Given below: gap between filled and empty levels and maximum shift of a host atom of 18 oxygen vacancies. All values were calculated with PBEsol, using VASP.

| crystal | crystal structure | defect | gap between filled and empty levels (eV) | max. shift of a host atom (Å) |
|---|---|---|---|---|
| Y2TaNbO8 | C2 | O vacancy (site 3 of 4), cell of 23 atoms | 0.79 | 0.241 |
| CaV2O6 | C2/m | O vacancy (site 2 of 3), cell of 26 atoms | 0.12 | 0.314 |
| AlInO3 | R32 | O vacancy (next to 2 Al and 2 In), cell of 39 atoms | 2.14 | 0.366 |
| InCu7O4 | P2/m | O vacancy (3-fold site), cell of 23 atoms | 0.26 | 0.550 |
| MgTa2O6 | P4_2/mnm | O vacancy (site 1 of 2), cell of 35 atoms | 0.64 | 0.195 |
| PbGeO3 | C2/m | O vacancy (next to 2 Ge), cell of 29 atoms | 0.39 | 1.191 |
| LaYO3 | P3m1 | O vacancy (3-fold site), cell of 29 atoms | 0.98 | 0.454 |
| SiGeO4 | P-42_1m | O vacancy (next to 1 Ge and 2 Si), cell of 23 atoms | 2.47 | 0.449 |
| GeSnO4 | Pmn2_1 | O vacancy (next to 3 Ge), cell of 23 atoms | 0.29 | 0.165 |
| Cd2Sb2O7 | Fd-3m | O vacancy (4-fold site), cell of 43 atoms | 0.00 | 0.085 |
| HfO2 | P2_1/c | O vacancy (4-fold site), cell of 23 atoms | 1.30 | 0.047 |
| MgZnSnO4 | Imma | O vacancy (next to 1 Mg, 2 Sn and 1 Zn), cell of 27 atoms | 1.17 | 0.158 |
| SiO2 | P1 | O vacancy (site 4 of 8), cell of 23 atoms | 4.88 | 0.412 |
| ZrO2 | Pca2_1 | O vacancy (3-fold site), cell of 23 atoms | 0.83 | 0.080 |
| Ga2O3 | C2/m | O vacancy (site 2 of 3), cell of 29 atoms | 1.95 | 0.361 |
| Si2GeSnO8 | Cmm2 | O vacancy (next to 1 Ge, 1 Si and 1 Sn), cell of 23 atoms | 1.92 | 0.431 |
| LaAlO3 | Imma | O vacancy (site 2 of 2), cell of 39 atoms | 1.44 | 0.051 |
| SiSn3O8 | Immm | O vacancy (next to 1 Si and 2 Sn), cell of 35 atoms | 1.53 | 0.211 |

The gap between filled and empty levels does not follow the maximum shift of a host atom in any clear way. For the 4 crystals that contain germanium, the maximum shift of a host atom averages 0.559 Å. For the remaining crystals it averages 0.252 Å. The largest maximum shift of a host atom belongs to the O vacancy in PbGeO3, at 1.191 Å. The smallest belongs to the O vacancy in HfO2, at 0.047 Å.